Listed below are 14 films that contain magnesium with their surface energy and mean nearest-neighbour distance, as calculated with PET-OMAD-S in UPET.

| crystal | crystal structure | film | surface energy (J/m²) | mean nearest-neighbour distance (Å) |
|---|---|---|---|---|
| MgHgS2(110) | P4/mmm | 10.9 Å | 0.306 | 2.61 |
| BaMg2P2(11-20) | P-3m1 | 13.2 Å | 0.785 | 2.69 |
| Mg2Zn3S5(11-20) | R3m | 7.7 Å | 0.503 | 2.30 |
| MgSnN2(11-20) | P3m1 | 3.4 Å | 1.250 | 1.96 |
| Mg2ZnO3(001) | C2/m | 17.0 Å | 1.403 | 2.06 |
| CaMgTe2(11-20) | P3m1 | 9.5 Å | 0.286 | 2.81 |
| MgPb3(11-20) | P-6m2 | 5.3 Å | 0.387 | 3.10 |
| Mg2BrCl3(11-20) | P-6m2 | 6.5 Å | 0.082 | 2.41 |
| Li5Mg(11-20) | P-6m2 | 7.7 Å | 0.523 | 2.97 |
| MgCdO2(110) | P4/mmm | 4.6 Å | 0.647 | 2.15 |
| Mg2GeSe3(11-20) | P-3m1 | 7.9 Å | 0.508 | 2.56 |
| MgC2(001) | I4/mmm | 16.9 Å | 1.062 | 1.57 |
| MgSiP2(010) | Pna2_1 | 4.0 Å | 0.749 | 2.23 |
| MgO(110) | zinc blende | 11.2 Å | 1.435 | 1.94 |

No crystal in the table exceeded MgPb3(11-20) in mean nearest-neighbour distance, which came to 3.10 Å, and none fell below MgC2(001), at 1.57 Å. A larger mean nearest-neighbour distance mostly went together with a lower surface energy. The tendency did not hold for Li5Mg(11-20) and Mg2BrCl3(11-20). With a larger mean nearest-neighbour distance (2.97 Å against 2.41 Å), Li5Mg(11-20) nevertheless had the higher surface energy of the two (0.523 J/m² against 0.082 J/m²).